Using UPET 0.3.1 with PET-OMAD-S, the volume per atom and density were computed for 14 crystals of three elements. The table below summarises the results. No calculation was needed for the mean atomic mass, which was derived from the formula of each crystal.

```
crystal,volume per atom (Å³),mean atomic mass (u),density (g/cm³)
InAlSb2 (R-3m),25.2,96,6.338
InAuSn (R-3m),24.0,144,9.924
HgPtPb (Imma),21.7,201,15.397
Al3Ga4P7 (R3m),20.3,41,3.376
SiGe8C (Imm2),20.0,62,5.169
Zr4In5Co2 (P2/m),19.7,96,8.088
MgSn2O3 (P3m1),19.1,52,4.487
Si6SnC (P-42m),18.5,37,3.354
MoSeO (P2_13),14.3,64,7.405
YCo2Si2 (I4/mmm),14.2,53,6.154
CrWO6 (Cmm2),13.0,41,5.279
GaInN2 (C2/m),11.3,53,7.819
ScGaN2 (I4_1/amd),10.4,36,5.696
Ti3SiO8 (C2/m),9.7,25,4.291
```

The largest volume per atom in the table was that of InAlSb2 (25.2 Å³), and the smallest was that of Ti3SiO8 (9.7 Å³). The mean atomic mass and the volume per atom generally rose together: a higher mean atomic mass mostly went with a larger volume per atom. Compared with Al3Ga4P7, MoSeO had a higher mean atomic mass, 64 u against 41 u, and yet a smaller volume per atom, 14.3 Å³ against 20.3 Å³, contrary to the tendency. Another such case was found for GaInN2 and Si6SnC. Of the two, GaInN2 had the higher mean atomic mass, at 53 u compared with 37 u for Si6SnC, but its volume per atom was smaller, at 11.3 Å³ against 18.5 Å³. For the 4 crystals in the table that contain oxygen, the volume per atom averaged 14.0 Å³. The remaining crystals averaged 18.5 Å³.